Table of density of states near the Fermi level and surface energy for films that contain silicon

The table lists the density of states near the Fermi level and surface energy of 11 films that contain silicon, calculated with LDA in SIESTA 5.4.2.

```
crystal        crystal structure    film  DOS within 0.2 eV of the Fermi level (states/eV per atom)  surface energy (J/m²)
CaSiGe(11-20)                R3m   7.8 Å                                                       0.40                    1.1
NiSi(001)                  P2_13   9.0 Å                                                       0.31                    1.3
NiPdSi2(100)                P2_1  13.5 Å                                                       0.39                    1.3
NiPtSiGe(110)             Pmc2_1   9.1 Å                                                       0.37                    1.6
ZrPtSi2(100)              Pmn2_1   6.1 Å                                                       0.50                    1.6
FeSi2(110)              fluorite   3.8 Å                                                       0.55                    1.9
TiSiGe(100)                 Fdd2   3.7 Å                                                       0.66                    2.0
PdSi(001)                   Pnma  12.2 Å                                                       0.40                    2.1
NiPtSi2(010)              Pmc2_1  22.9 Å                                                       0.36                    2.6
Hf2Si(101)                I4/mcm   8.0 Å                                                       0.71                    2.6
SiC(10-10)             NiAs type  12.4 Å                                                       0.36                    3.7
```

In these crystals, the surface energy and the density of states near the Fermi level do not appear to be related in any clear way. Hf2Si(101) shows the highest density of states near the Fermi level in the table (0.71 states/eV per atom), while NiSi(001) shows the lowest density of states near the Fermi level (0.31 states/eV per atom).